The table lists the formation energy and lattice parameter a of 14 crystals of the CsCl type, as calculated with LDA in VASP. Values of the mean atomic mass derive from the formula rather than from the calculations.

| crystal | mean atomic mass (u) | formation energy (eV/atom) | a (Å) |
|---|---|---|---|
| RbBr | 82.69 | −1.99 | 3.9722 |
| CeTe | 133.86 | −1.16 | 3.7560 |
| GaIr | 130.97 | −0.42 | 3.0060 |
| VRe | 118.58 | −0.35 | 2.9905 |
| GdAg | 132.56 | −0.32 | 3.5654 |
| RuGe | 86.85 | −0.29 | 2.9831 |
| NbRu | 96.99 | −0.15 | 3.1214 |
| TiMo | 71.91 | −0.08 | 3.0990 |
| NiPt | 126.89 | −0.01 | 2.9236 |
| GdSc | 101.10 | 0.06 | 3.7067 |
| BaGd | 147.29 | 0.28 | 4.2587 |
| MgTi | 36.09 | 0.29 | 3.2843 |
| GaSi | 48.90 | 0.35 | 3.1712 |
| MnAg | 81.40 | 0.63 | 3.1026 |

A lattice parameter a of 4.2587 Å is calculated for BaGd, the largest value in the table. The smallest, 2.9236 Å, belongs to NiPt. No clear relation between the mean atomic mass and the lattice parameter a is seen in this table.